Listed here are 8 crystals of space group R3c together with their lattice parameter c, linear thermal expansion coefficient at 300 K and elastic constant C33. The calculations used PET-OMAD-S as implemented in UPET 0.3.1.

\begin{tabular}{lrrr}
\hline
crystal & c (Å) & linear thermal expansion at 300 K (×10⁻⁶/K) & C33 (GPa) \\
\hline
ScAlO3 & 13.1684 & 5.44 & 240 \\
AlInO3 & 13.3355 & 5.44 & 223 \\
AlBiO3 & 13.2622 & 5.87 & 231 \\
AlGaO3 & 13.2022 & 6.63 & 385 \\
LiOsO3 & 13.2567 & 7.73 & 238 \\
NaNbO3 & 13.7329 & 9.24 & 189 \\
LiTaO3 & 13.7723 & 10.93 & 267 \\
LiNbO3 & 13.8380 & 11.03 & 226 \\
\hline
\end{tabular}

On the whole, linear thermal expansion coefficient at 300 K follows lattice parameter c: where the lattice parameter c is larger, the linear thermal expansion coefficient at 300 K tends to be larger. AlInO3 and AlGaO3 go against this: AlInO3 has the larger lattice parameter c of the two (13.3355 Å against 13.2022 Å), yet its linear thermal expansion coefficient at 300 K is smaller, 5.44 ×10⁻⁶/K against 6.63 ×10⁻⁶/K. The mean linear thermal expansion coefficient at 300 K is 5.85 ×10⁻⁶/K among the 4 crystals that contain aluminium and 9.73 ×10⁻⁶/K among the others.